I calculated the electron affinity and ionisation energy of 7 sheets that contain cadmium with HSE03, using VASP, and put the results in the table below. For the structures I used PBEsol relaxations done in advance, with a different method from the one used here.

| crystal | electron affinity (eV) | ionisation energy (eV) |
|---|---|---|
| TiCdCl6 | 5.4 | 8.6 |
| TiCdBrCl5 | 5.3 | 8.2 |
| TiCdBr3Cl3 | 5.3 | 7.9 |
| TiCdBr5Cl | 5.2 | 7.7 |
| TiCdBr6 | 5.2 | 7.7 |
| CdSe | 4.4 | 5.4 |
| CdPbO2 | 2.2 | 4.5 |

Of all the entries, TiCdCl6 comes out with the largest electron affinity (5.4 eV), while the smallest electron affinity belongs to CdPbO2 (2.2 eV). I see a tendency for a higher ionisation energy to come with a larger electron affinity, with a few entries that don't follow it. The mean electron affinity is 5.3 eV among the 4 crystals that contain chlorine, against 3.9 eV among those that don't.